Antimony-doped crystals, calculated change in volume per atom and maximum gap near the Fermi level

All values in this table were calculated with LDA, using CP2K 2026.2. It covers the change in volume per atom and maximum gap near the Fermi level of 18 antimony-doped crystals.

```
crystal      crystal structure                                                                defect  change in volume (%)  max. gap near the Fermi level (eV)
GeSn3O8                     P2                                            Sb-doped, cell of 24 atoms                   2.4                                0.89
SiGe2Sn                  I-42d                                            Sb-doped, cell of 32 atoms                   2.1                                0.32
SiGe                  wurtzite                                            Sb-doped, cell of 36 atoms                   1.7                                0.32
Si3Ge2                      Cm                                            Sb-doped, cell of 30 atoms                   1.7                                0.42
SiGe2                    I-4m2                                            Sb-doped, cell of 30 atoms                   1.5                                0.51
Si                        Cmcm                                            Sb-doped, cell of 36 atoms                   1.4                                0.29
GaS                       R-3m                                            Sb-doped, cell of 52 atoms                   1.3                                1.05
Si7Ge                     P3m1                                            Sb-doped, cell of 32 atoms                   1.3                                0.23
Al8Se7S                     Pm                                            Sb-doped, cell of 32 atoms                   0.8                                0.75
Zn3CdTe2Se2               Cmm2                                            Sb-doped, cell of 32 atoms                   0.7                                0.98
MoSeS                       Pm                                            Sb-doped, cell of 24 atoms                   0.6                                0.36
Si3Ge4Sn                  Amm2     Sb-doped, −2% biaxial strain in the (001) plane, cell of 32 atoms                  -0.3                                0.28
PbTe                 rock salt                                            Sb-doped, cell of 32 atoms                  -0.3                                0.33
Mo2TeSe3                  P3m1  Sb-doped, −1.5% biaxial strain in the (0001) plane, cell of 54 atoms                  -0.5                                0.47
GeTe                       R3m                                            Sb-doped, cell of 32 atoms                  -1.0                                0.24
MoTeSe                  P6_3mc    Sb-doped, +1% biaxial strain in the (0001) plane, cell of 24 atoms                  -1.1                                0.27
Al2TeSe                   P3m1                                            Sb-doped, cell of 32 atoms                  -1.4                                0.57
Zr2SiGeO8                P-4m2                                            Sb-doped, cell of 24 atoms                  -4.5                                3.12
```

The largest maximum gap near the Fermi level in the table belonged to Sb-doped Zr2SiGeO8, at 3.12 eV, and the smallest to Sb-doped Si7Ge, at 0.23 eV. Across these crystals, the change in volume per atom gave no useful indication of the maximum gap near the Fermi level.